In the table below, 7 crystals of two elements are listed together with their density of states near the Fermi level, Fermi velocity and maximum atomic spin moment, which were calculated with LDA+SOC using Elk. Relaxation of the crystal structures had been carried out with PBEsol in advance.

```
crystal   structure  DOS within 0.2 eV of the Fermi level (states/eV per atom)  mean Fermi velocity (×10⁵ m/s)  max. spin moment of an atom (μB)
MnZn3    Cu3Au type                                                      0.541                             4.1                              2.30
MnBi      NiAs type                                                      0.611                             3.8                              3.31
FeB2         P6/mmm                                                      0.685                             3.2                              0.53
MnNi      CsCl type                                                      0.864                             2.8                              3.31
ThGd      CsCl type                                                      2.266                             2.5                              6.85
MnSb      NiAs type                                                      1.010                             2.1                              2.65
ThDy      CsCl type                                                      5.587                             1.0                              4.53
```

As a rule, the crystals with the higher density of states near the Fermi level are also those with the larger maximum atomic spin moment. MnSb and MnBi run against this tendency. Although MnSb has the higher density of states near the Fermi level (1.010 states/eV per atom, compared with 0.611 states/eV per atom for MnBi), its maximum atomic spin moment of 2.65 μB is smaller than the 3.31 μB of MnBi. Of the crystals listed, ThGd has the largest maximum atomic spin moment, at 6.85 μB, and FeB2 the smallest, at 0.53 μB.